**Computed electron affinity, mean nearest-neighbour distance, ionisation energy and minimum direct gap for sheets that contain oxygen**

Table 1 lists the electron affinity, mean nearest-neighbour distance, ionisation energy and minimum direct gap of 7 sheets that contain oxygen, calculated at the LAK level with VASP.

| crystal | electron affinity (eV) | mean nearest-neighbour distance (Å) | ionisation energy (eV) | minimum direct gap (eV) |
|---|---|---|---|---|
| LiBrO4 | 4.5 | 1.6949 | 8.793 | 4.606 |
| MoO3 | 6.3 | 1.7602 | 8.941 | 3.513 |
| LiIO4 | 5.6 | 1.8148 | 8.997 | 3.774 |
| W3MoO8 | 5.4 | 2.0420 | 6.763 | 2.082 |
| HfO2 | 2.7 | 2.0997 | 8.271 | 5.848 |
| SrBiO2F | 2.9 | 2.2791 | 4.809 | 1.913 |
| PbO | 1.8 | 2.3530 | 4.700 | 2.893 |

Across the table, ionisation energy and mean nearest-neighbour distance broadly move in opposite directions. Exceptions do occur. LiIO4 has a higher ionisation energy than LiBrO4 (8.997 eV against 8.793 eV), yet its mean nearest-neighbour distance is larger (1.8148 Å against 1.6949 Å).